## Table of band gaps for crystals of space group P6_3/m

Using VASP with PBE+D3(BJ), I obtained band gaps for 10 crystals of space group P6_3/m. These are listed in the table. The mean atomic mass is given by the formula and was not part of the calculations.

\begin{tabular}{lrr}
\hline
crystal & band gap (eV) & mean atomic mass (u) \\
\hline
Si3As2O9 & 4.84 & 27 \\
La2Si3O9 & 4.49 & 36 \\
Si3N4 & 4.31 & 20 \\
Si3Sb2O9 & 4.08 & 34 \\
LaCl3 & 3.90 & 61 \\
Si3Bi2O9 & 3.52 & 46 \\
LaBr3 & 3.15 & 95 \\
Ge3N4 & 1.77 & 39 \\
Sr3GaN3 & 0.61 & 54 \\
Ge3Sb4 & 0.00 & 101 \\
\hline
\end{tabular}

Sorting by band gap shows a tendency: the crystals with a larger band gap mostly have a lower mean atomic mass. This does not hold for LaCl3 and Ge3N4. Although LaCl3 has the larger band gap (3.90 eV against 1.77 eV), its mean atomic mass of 61 u is higher than that of Ge3N4, 39 u.

Likewise, LaBr3 does not follow the tendency when compared with Sr3GaN3. With 3.15 eV it has the larger band gap (against 0.61 eV for Sr3GaN3), while its mean atomic mass is higher than that of Sr3GaN3, at 95 u versus 54 u. For the series Si3As2O9 4.84 eV, Si3Sb2O9 4.08 eV, Si3Bi2O9 3.52 eV, in which one element moves down its group, I find that the band gap decreases steadily.